The following table holds calculated values. It gives the density of states near the Fermi level and defect formation energy for 10 point defects in crystals that contain indium. The calculations used PBEsol in VASP.

```
crystal         crystal structure                                                       defect  DOS within 0.4 eV of the Fermi level (states/eV per atom)  defect formation energy (eV)
In2SbP                        R3m                           Sb-on-P antisite, cell of 28 atoms                                                       0.05                          0.07
InAu2Sn2Sb                  P-4m2                                 Sb vacancy, cell of 23 atoms                                                       0.43                          0.33
GaIn2Sb3                     P3m1                            Li interstitial, cell of 25 atoms                                                       0.14                         −0.32
Ba4Mg2In2Si3Ge               Fmm2  Ge-on-Mg antisite (next to 1 Ge and 2 Si), cell of 24 atoms                                                       0.41                         −0.39
AlIn3SbN3                    Pmm2                          Al-on-Sb antisite, cell of 32 atoms                                                       0.13                          0.17
Al2InBSb4                    Pmm2                          Sb-on-Al antisite, cell of 32 atoms                                                       0.16                          1.65
Al2InAuP4                    Pmm2          P vacancy (next to 2 Al and 2 Au), cell of 31 atoms                                                       0.26                          1.36
AlInSbN                      P3m1                                  N vacancy, cell of 35 atoms                                                       0.24                          0.24
In2Pd3PCl                     R3m                          In-on-Cl antisite, cell of 28 atoms                                                       0.39                          0.82
In2AsN                        R3m                                 As vacancy, cell of 51 atoms                                                       0.17                         −0.23
```

The density of states near the Fermi level ranges from 0.05 states/eV per atom for the Sb-on-P antisite in In2SbP to 0.43 states/eV per atom for the Sb vacancy in InAu2Sn2Sb. No clear link between the defect formation energy and the density of states near the Fermi level appears in this table. Of the crystals in the table, 6 contain antimony. For these, the density of states near the Fermi level averages 0.19 states/eV per atom. For the rest, it averages 0.31 states/eV per atom. The defect energies are for neutral defects. The atoms involved are exchanged with the pure elements.